**Data on distance to the site's neighbours and density of states near the Fermi level for point defects in crystals that contain sulfur**

Values of distance to the site's neighbours and density of states near the Fermi level are given for 13 point defects in crystals that contain sulfur. All were calculated with PBEsol in GPAW.

| crystal | crystal structure | defect | mean distance to neighbours (Å) | DOS within 0.4 eV of the Fermi level (states/eV per atom) |
|---|---|---|---|---|
| HfSnS4 | – | 6.25% Cl, sheet | 2.752 | 0.095 |
| HfSnSe2S2 | – | 25% Sb, sheet | 2.654 | 0.145 |
| GaCuSeS | P3m1 | 25% As | 2.411 | 0.193 |
| NaCu4S4 | P-3m1 | 6.25% I | 2.692 | 0.254 |
| TiS2 | – | 11.1% Ta, sheet | 2.435 | 0.317 |
| Ga2FeS4 | – | Sb-doped, sheet, cell of 28 atoms | 2.641 | 0.382 |
| MoSnS4 | – | 25% Ta, sheet | 2.467 | 0.400 |
| TaWSeS3 | – | 16.7% Br, sheet | 2.626 | 0.404 |
| VCuSeS | Pmm2 | 12.5% Cd | 2.558 | 0.432 |
| LiTiS2 | P-3m1 | 5.56% As | 2.541 | 0.433 |
| TaS2 | – | 25% Nb, sheet | 2.467 | 0.449 |
| Ni3Sn2S2 | R-3m | 25% As | 2.718 | 0.465 |
| NbS | WC type | 12.5% Ta | 2.494 | 0.578 |

The distance to the site's neighbours is largest for HfSnS4 with 6.25% Cl (2.752 Å) and smallest for GaCuSeS with 25% As (2.411 Å). Between distance to the site's neighbours and density of states near the Fermi level there is no evident correlation here. Although HfSnSe2S2 with 25% Sb and Sb-doped Ga2FeS4 are close in distance to the site's neighbours, at 2.654 Å and 2.641 Å, they differ clearly in density of states near the Fermi level, at 0.145 states/eV per atom and 0.382 states/eV per atom. Among the 4 crystals that contain tin, the distance to the site's neighbours averages 2.648 Å. The other crystals average 2.541 Å.